Calculations with PBEsol in the unnamed plane-wave code give the Debye temperature and longitudinal speed of sound of the 16 crystals of four elements listed in the table below.

```
crystal	structure	elastic Debye temperature (K)	longitudinal speed of sound (km/s)
Si2GeSnO8	P1	324.9	3.5
AlGaI6O18	P3	280.4	3.6
Ac4BrCl3O4	I4mm	253.0	3.9
Zn6Te3SeS2	P31m	257.5	4.2
In5AsP3N	R3m	271.0	4.5
Ti2Pd3WGe3	Amm2	379.8	5.4
Zr3Al3Cu2Pt	P-62m	416.9	5.7
Nb2W2CN	P4mm	528.3	6.6
SrCaRu2O6	P4/mmm	508.5	6.9
Al4GaAsP4	R3m	469.2	6.9
Al2GaIn2N5	R3m	534.5	6.9
ScGa2InO6	P-3m1	553.6	7.2
TaNbVN3	P-6	641.9	7.4
Al2Ga3InN6	P31m	622.7	7.6
ZrTiNb2N4	I-4m2	698.2	8.3
B3AsPN	P3m1	783.0	9.0
```

Of all the crystals in the table, B3AsPN has the highest longitudinal speed of sound, 9.0 km/s, and Si2GeSnO8 the lowest, 3.5 km/s. The longitudinal speed of sound tends to follow the Debye temperature. Crystals whose Debye temperature is higher mostly show a higher longitudinal speed of sound, though not in every case. Exceptions exist, and Si2GeSnO8 and Zn6Te3SeS2 provide one. Although Si2GeSnO8 has the higher Debye temperature of the two, 324.9 K against 257.5 K, its longitudinal speed of sound of 3.5 km/s is lower than that of Zn6Te3SeS2, 4.2 km/s. It is useful to split the table. The 7 crystals that contain nitrogen average 7.2 km/s in longitudinal speed of sound, while the others average 5.3 km/s.